Calculated formation energy and minimum optical phonon frequency of crystals of space group P-4m2 that contain carbon

Using VASP at the PBEsol level, the formation energy and minimum optical phonon frequency were obtained for 13 crystals of space group P-4m2 that contain carbon. They are listed below.

| crystal | formation energy (eV/atom) | min. optical phonon at Γ (cm⁻¹) |
|---|---|---|
| CaScGaC2 | 0.75 | -104.31 |
| SiSn2C | 0.66 | 82.51 |
| ScGaCuC2 | 0.60 | -32.85 |
| NbSnC2 | 0.59 | 118.24 |
| TaSnC2 | 0.56 | 107.44 |
| ScZnGaC2 | 0.55 | -58.05 |
| MoSiC2 | 0.41 | 192.98 |
| SiC3 | 0.41 | 469.38 |
| NbSiC2 | 0.24 | 190.51 |
| Si5C3 | 0.03 | 141.52 |
| Al2TeC | -0.02 | 140.02 |
| TiSi3C4 | -0.14 | 175.33 |
| Al2CS | -0.53 | 219.47 |

At 0.75 eV/atom, the formation energy of CaScGaC2 is the highest in the table. That of Al2CS, -0.53 eV/atom, is the lowest. Where the formation energy is higher, the minimum optical phonon frequency is mostly lower. The tendency does not hold for SiC3 and TiSi3C4. Although SiC3 has the higher formation energy of the two (0.41 eV/atom, -0.14 eV/atom), its minimum optical phonon frequency of 469.38 cm⁻¹ is higher than the 175.33 cm⁻¹ of TiSi3C4. Likewise, MoSiC2 and Al2TeC do not follow the pattern. MoSiC2 has the higher formation energy, 0.41 eV/atom against -0.02 eV/atom. Its minimum optical phonon frequency, however, is higher than the one obtained for Al2TeC: 192.98 cm⁻¹ compared with 140.02 cm⁻¹. The 3 crystals that contain gallium have a mean formation energy of 0.63 eV/atom. The others average 0.22 eV/atom. A negative frequency in the table stands for an imaginary phonon mode, so the structure is not stable in the form considered.